# Calculated lattice parameter a and density of crystals with the cubic Laves structure

We begin with a table of 12 crystals with the cubic Laves structure, giving the lattice parameter a and density of each as calculated with MACE-MPA-0 in the program MACE.

\begin{tabular}{lrr}
\hline
crystal & a (Å) & density (g/cm³) \\
\hline
BaAl2 & 8.530 & 4.09 \\
SrAl2 & 8.273 & 3.32 \\
Au2Bi & 8.117 & 14.98 \\
CaAl2 & 7.980 & 2.46 \\
SrPt2 & 7.881 & 12.97 \\
ZrW2 & 7.672 & 13.50 \\
MgAl2 & 7.663 & 2.31 \\
ThFe2 & 7.382 & 11.35 \\
LaNi2 & 7.353 & 8.57 \\
ZrMn2 & 7.065 & 7.58 \\
TaFe2 & 6.821 & 12.25 \\
AlCo2 & 6.607 & 6.67 \\
\hline
\end{tabular}

No clear tendency links the densities to the lattice parameters a of these crystals.